Listed here are 6 crystals of space group P4/mmm that contain sulfur with their lattice parameter a and density. These are calculated values, obtained with WC in GPAW, not measurements.

| crystal | a (Å) | density (g/cm³) |
|---|---|---|
| Sn2TeS | 4.2757 | 5.958 |
| HfSF2 | 4.1338 | 5.005 |
| LiSbS2 | 3.8548 | 4.102 |
| ZrSF2 | 4.1458 | 3.205 |
| TiSF2 | 3.8871 | 2.812 |
| Na2Mg3P2S | 3.8545 | 2.343 |

Among these crystals the lattice parameter a is largest for Sn2TeS and smallest for Na2Mg3P2S, with values of 4.2757 Å and 3.8545 Å. The density and the lattice parameter a tend to go together here. Where the density is higher, the lattice parameter a is mostly larger as well.

One exception is HfSF2. Its density is higher than that of ZrSF2 (5.005 g/cm³ against 3.205 g/cm³), yet its lattice parameter a is smaller (4.1338 Å against 4.1458 Å). The series TiSF2 3.8871 Å, ZrSF2 4.1458 Å, HfSF2 4.1338 Å replaces one element by the next member of its group at each step. The lattice parameter a does not move the same way throughout.